Calculations with LDA in GPAW gave density, mean nearest-neighbour distance and formation energy for 11 crystals that contain vanadium. The table collects the results. The column of mean atomic mass needs no calculation. The formula fixes it.

```
crystal     structure  density (g/cm³)  mean nearest-neighbour distance (Å)  formation energy (eV/atom)  mean atomic mass (u)
Lu2VPO8         I-4m2             6.63                                1.716                       -3.31                 46.65
VSbO5            Amm2             4.93                                1.811                       -2.00                 36.10
VMnO4            Cmmm             5.20                                1.864                       -2.34                 28.31
V6SbN2           P312             6.61                                2.045                       -0.44                 50.60
V6BiN2           P312             7.66                                2.060                       -0.32                 60.29
HfV3C4          Pm-3m             8.28                                2.118                       -0.48                 47.42
VPt2Si3        Pmc2_1            10.48                                2.414                       -0.67                 87.56
Ti3VSi2Ge2       Pmmm             5.82                                2.545                       -0.48                 49.50
Ta2VMoSi8      P4/mmm             7.54                                2.573                       -0.50                 61.12
VMo              Cmmm             8.86                                2.580                       -0.10                 73.45
VMoGe4           Cmmm             8.49                                2.629                       -0.24                 72.90
```

In most pairs of crystals, the one with the larger mean nearest-neighbour distance also has the higher mean atomic mass. The tendency fails for VMnO4 and Lu2VPO8. The mean nearest-neighbour distance is 1.864 Å for VMnO4 and 1.716 Å for Lu2VPO8. The mean atomic mass is 28.31 u for VMnO4 and 46.65 u for Lu2VPO8, so that of VMnO4 is lower.